**Results: shear modulus and effective hole mass for crystals of space group Cm that contain sulfur**

The table below lists the shear modulus and effective hole mass of 10 crystals of space group Cm that contain sulfur, which I calculated with PBE in the unnamed code.

| crystal | shear modulus (GPa) | hole mass (mₑ) |
|---|---|---|
| Zn3PbTe2SeS | 14 | 0.777 |
| Tl3AsSeS2 | 4 | 0.717 |
| ZnBe3TeSe2S | 42 | 0.357 |
| Zn3CdSeS3 | 26 | 0.356 |
| ZnBe3Te2SeS | 40 | 0.319 |
| Zn4Te2SeS | 26 | 0.210 |
| Zn3CdTe2SeS | 21 | 0.192 |
| Cd3TeSeS | 15 | 0.180 |
| Cd6Te3Se2S | 14 | 0.157 |
| Zn3HgTe2SeS | 21 | 0.108 |

The shear modulus ranges from 4 GPa for Tl3AsSeS2 to 42 GPa for ZnBe3TeSe2S. The effective hole mass and the shear modulus do not appear to be related in any clear way here.

Whether every crystal here can actually be made is not something these calculations show. Some are only known on paper.